**Surface energy and net spin moment per atom in films with (11-20) faces**

For 6 films with (11-20) faces, surface energy and net spin moment per atom were calculated with PBEsol, using VASP. The results are collected below.

| crystal | crystal structure | film | surface energy (J/m²) | net moment per atom (μB) |
|---|---|---|---|---|
| FeCo(11-20) | R-3m | 7.4 Å | 2.7 | 2.11 |
| FeNi(11-20) | R-3m | 3.7 Å | 2.6 | 1.75 |
| AlCo2(11-20) | P-3m1 | 7.9 Å | 2.4 | 0.71 |
| NiCu(11-20) | WC type | 4.9 Å | 2.4 | 0.17 |
| MgNiO2(11-20) | R-3m | 8.9 Å | 2.0 | 0.43 |
| MgZnCuO3(11-20) | P3m1 | 8.0 Å | 1.1 | 0.16 |

No crystal in the table exceeds the net spin moment per atom of FeCo(11-20), 2.11 μB, and none falls below that of MgZnCuO3(11-20), 0.16 μB. Crystals with higher surface energies mostly have larger net spin moments per atom as well. Compare NiCu(11-20) and MgNiO2(11-20). With 2.4 J/m², the surface energy of NiCu(11-20) is higher than the 2.0 J/m² of MgNiO2(11-20), yet its net spin moment per atom, 0.17 μB, is smaller than 0.43 μB.